Calculated minimum direct gap and mean nearest-neighbour distance across crystals that contain oxygen

We run GPAW 26.7.0 with PBE+U on 7 crystals that contain oxygen and report their calculated minimum direct gap and mean nearest-neighbour distance in the table. Unlike the other columns, the mean atomic mass depends only on the formula.

```json
[
  {"crystal": "ZnO (rock salt)", "minimum direct gap (eV)": 2.026, "mean atomic mass (u)": 40.7, "mean nearest-neighbour distance (Å)": 2.16},
  {"crystal": "MgO (rock salt)", "minimum direct gap (eV)": 4.488, "mean atomic mass (u)": 20.2, "mean nearest-neighbour distance (Å)": 2.13},
  {"crystal": "AlAuO2 (R-3m)", "minimum direct gap (eV)": 2.018, "mean atomic mass (u)": 64.0, "mean nearest-neighbour distance (Å)": 2.00},
  {"crystal": "TaSbO5 (Pm)", "minimum direct gap (eV)": 1.854, "mean atomic mass (u)": 54.7, "mean nearest-neighbour distance (Å)": 1.94},
  {"crystal": "GaCuO2 (P6_3/mmc)", "minimum direct gap (eV)": 2.061, "mean atomic mass (u)": 41.3, "mean nearest-neighbour distance (Å)": 1.92},
  {"crystal": "MoTeO6 (P4mm)", "minimum direct gap (eV)": 1.331, "mean atomic mass (u)": 39.9, "mean nearest-neighbour distance (Å)": 1.86},
  {"crystal": "WMoO6 (P4mm)", "minimum direct gap (eV)": 0.156, "mean atomic mass (u)": 47.0, "mean nearest-neighbour distance (Å)": 1.81}
]
```

Of all entries, MgO has the largest minimum direct gap, at 4.488 eV, and WMoO6 has the smallest, at 0.156 eV. Crystals with a larger minimum direct gap mostly have a larger mean nearest-neighbour distance as well. One exception involves GaCuO2 and AlAuO2. The minimum direct gap of GaCuO2 is larger (2.061 eV against 2.018 eV), but its mean nearest-neighbour distance is smaller (1.92 Å against 2.00 Å).